# Surface energy, ionisation energy, electron affinity and minimum direct gap across films that contain oxygen

The surface energy, ionisation energy, electron affinity and minimum direct gap of 7 films that contain oxygen were calculated with PBEsol in Quantum ESPRESSO and are gathered in the table that follows.

| crystal | crystal structure | film | surface energy (J/m²) | ionisation energy (eV) | electron affinity (eV) | minimum direct gap (eV) |
|---|---|---|---|---|---|---|
| LiGaO2(11-20) | R-3m | 8.7 Å | 1.6 | 5.990 | 3.35 | 2.7 |
| GeO2(100) | Pbcn | 6.5 Å | 1.6 | 8.433 | 6.45 | 2.1 |
| TaAlO4(001) | P2/c | 4.9 Å | 1.5 | 6.805 | 4.08 | 2.7 |
| Sr2HfSnO6(100) | I4/m | 11.4 Å | 1.3 | 6.123 | 3.37 | 2.8 |
| TiGeO4(001) | P-42_1m | 5.9 Å | 1.1 | 7.943 | 5.07 | 2.9 |
| ZnGaTlO4(11-20) | R3m | 6.8 Å | 0.9 | 6.036 | 5.40 | 0.7 |
| Mg4CdO5(010) | Immm | 8.7 Å | 0.8 | 5.025 | 2.83 | 2.2 |

As a rule, though with exceptions, a crystal whose electron affinity is larger also has a higher ionisation energy. Compare ZnGaTlO4(11-20) with TaAlO4(001). The former has the larger electron affinity, 5.40 eV against 4.08 eV, but its ionisation energy is lower, 6.036 eV against 6.805 eV. The ionisation energy ranges from 5.025 eV for Mg4CdO5(010) to 8.433 eV for GeO2(100).